# Table of density and lattice parameter b for crystals of space group Amm2

The following 6 crystals of space group Amm2 are shown with density and lattice parameter b. The calculations used Tersoff and were run in LAMMPS 22 Jul 2025. The mean atomic mass is fixed by the formula. It is not an output of the calculations.

```
crystal  density (g/cm³)  mean atomic mass (u)   b (Å)
SiC                  3.1                 20.05  6.1449
Si7C                 2.5                 26.08  7.2862
Si15Ge               2.5                 30.87  7.7020
Si7Ge                2.7                 33.65  7.7211
SiGe                 3.9                 50.36  7.8430
Si3Ge5               4.0                 55.93  9.6631
```

The order by mean atomic mass and the order by lattice parameter b are identical, with no exception.